This table collects calculated formation energy and volume per atom for 10 crystals that contain calcium, obtained with PBE+U in VASP 6.6.1.

| crystal | formation energy (eV/atom) | volume per atom (Å³) |
|---|---|---|
| CaCr3Ni4O12 (Im-3) | −1.563 | 9.98 |
| CaCr2Ni2O8 (P1) | −1.828 | 12.11 |
| CaMn4O7 (C2/c) | −2.098 | 15.02 |
| CaMn2O3 (P2_1/m) | −2.348 | 14.53 |
| Ca2AlNiO5 (Ima2) | −2.742 | 11.96 |
| Ca3VCoO6 (C2/c) | −2.772 | 12.14 |
| Ca4V2O7 (Cmce) | −2.939 | 13.13 |
| CaVAgF6 (P-31c) | −3.108 | 15.03 |
| CaLi2VF8 (I-4) | −3.348 | 11.09 |
| Ca2FeF6 (Cmce) | −3.670 | 13.48 |

Of all entries, CaVAgF6 has the largest volume per atom, 15.03 Å³, and CaCr3Ni4O12 the smallest, 9.98 Å³. In this table, formation energy and volume per atom show no clear relation.